**Crystals that contain titanium: density and mean nearest-neighbour distance**

For 9 crystals that contain titanium, the density and mean nearest-neighbour distance listed here come from calculations with rSCAN, carried out in VASP. The mean atomic mass listed in the table is not a result of the calculations. It follows directly from the chemical formula.

```
crystal	density (g/cm³)	mean nearest-neighbour distance (Å)	mean atomic mass (u)
TiSn (P6_3/mmc)	5.1	2.7152	83
TiS2 (Fd-3m)	3.2	2.4238	37
Hf2TiNbN4 (Pmn2_1)	10.6	2.1879	69
Zr2Ti4NbN7 (R-3m)	6.4	2.1744	40
BaTiO3 (cubic perovskite)	6.0	2.1673	47
Hf2Ti3N5 (I4/mmm)	9.1	2.1347	57
Ti2CN (R-3m)	5.2	2.1240	30
ZrTiO4 (R-3m)	5.6	2.0774	34
TiO2 (rutile)	4.2	1.9499	27
```

TiO2 has the smallest mean nearest-neighbour distance in the table (1.9499 Å), and TiSn the largest (2.7152 Å). There is a general trend linking the two properties. Crystals whose mean nearest-neighbour distance is larger mostly have a mean atomic mass that is higher too.

TiS2 and Hf2Ti3N5 go against the tendency: TiS2 has the larger mean nearest-neighbour distance of the two (2.4238 Å against 2.1347 Å), while its mean atomic mass is lower (37 u against 57 u). With a mean nearest-neighbour distance of 2.1347 Å for Hf2Ti3N5 and 2.1240 Å for Ti2CN, the two crystals are nearly matched, but their mean atomic mass is not, at 57 u and 30 u.